Band gaps for a set of crystals that contain sodium

For 7 crystals that contain sodium, we collect here the band gaps as obtained from revPBE calculations carried out in GPAW. Structural relaxation had been carried out beforehand with PBEsol, and these structures were used without change. The column for mean atomic mass is derived from the chemical formula rather than from the calculations.

| crystal | mean atomic mass (u) | band gap (eV) |
|---|---|---|
| NaCrO2 (C2/m) | 26.7 | 1.73 |
| Na2SeO3 (P321) | 28.8 | 4.11 |
| NaMnP (P4/nmm) | 36.3 | 0.00 |
| NaZnP (P4/nmm) | 39.8 | 1.02 |
| Na3Sb (P6_3/mmc) | 47.7 | 0.59 |
| Na4NiPdAs4 (C2/m) | 55.7 | 0.00 |
| NaHgP (P4/nmm) | 84.9 | 0.00 |

In most cases, a crystal with a larger band gap than another has a lower mean atomic mass. Among the departures from this tendency is Na3Sb. Its band gap of 0.59 eV exceeds the 0.00 eV of NaMnP, whereas its mean atomic mass (47.7 u) is higher than the 36.3 u found for NaMnP. The 3 crystals that contain phosphorus have a mean band gap of 0.34 eV, compared with 1.61 eV for the rest.